Net spin moments per atom for a set of crystals that contain cobalt

Calculations with LDA (VWN) in FLEUR MaX-R8.1 provided the net spin moments per atom of the 17 crystals that contain cobalt in the table. Prior to these calculations, the crystal structures were relaxed with PBE. The column of mean atomic masses follows from the formulas and requires no calculation of the crystals.

```json
[
  {"crystal": "Li6CoO4 (P4_2/nmc)", "mean atomic mass (u)": 14.96, "net moment per atom (μB)": 0.27},
  {"crystal": "MnCoSi (Pnma)", "mean atomic mass (u)": 47.32, "net moment per atom (μB)": 1.07},
  {"crystal": "Al4Co2NiRh (P4/mmm)", "mean atomic mass (u)": 48.42, "net moment per atom (μB)": 0.05},
  {"crystal": "Co2P (P-62m)", "mean atomic mass (u)": 49.61, "net moment per atom (μB)": 0.32},
  {"crystal": "CdCoO2 (Pmmm)", "mean atomic mass (u)": 50.84, "net moment per atom (μB)": 0.00},
  {"crystal": "Al2CoRh (P4/mmm)", "mean atomic mass (u)": 53.95, "net moment per atom (μB)": 0.00},
  {"crystal": "Al8Co4Ni2PtRh (I4/mmm)", "mean atomic mass (u)": 54.19, "net moment per atom (μB)": 0.09},
  {"crystal": "Fe4Co (I4/mmm)", "mean atomic mass (u)": 56.46, "net moment per atom (μB)": 2.31},
  {"crystal": "Fe4Co3Ni (Im-3m)", "mean atomic mass (u)": 57.36, "net moment per atom (μB)": 2.08},
  {"crystal": "Co3Cu (R-3m)", "mean atomic mass (u)": 60.09, "net moment per atom (μB)": 1.19},
  {"crystal": "Fe6Co4NiPd (I4/mmm)", "mean atomic mass (u)": 61.33, "net moment per atom (μB)": 1.99},
  {"crystal": "NbCo6Mo (P-6m2)", "mean atomic mass (u)": 67.81, "net moment per atom (μB)": 0.00},
  {"crystal": "NbCo2 (cubic Laves)", "mean atomic mass (u)": 70.26, "net moment per atom (μB)": 0.00},
  {"crystal": "ScHfCo2 (Heusler)", "mean atomic mass (u)": 85.33, "net moment per atom (μB)": 0.00},
  {"crystal": "CoCu2Pt (Cmmm)", "mean atomic mass (u)": 95.28, "net moment per atom (μB)": 0.50},
  {"crystal": "HfCoNi (Imma)", "mean atomic mass (u)": 98.71, "net moment per atom (μB)": 0.02},
  {"crystal": "TaCo2 (cubic Laves)", "mean atomic mass (u)": 99.61, "net moment per atom (μB)": 0.00}
]
```

Sorting the crystals by mean atomic mass does not produce any clear ordering in net spin moment per atom. The mean net spin moment per atom is 2.13 μB over the 3 entries that contain iron and 0.25 μB over all other entries.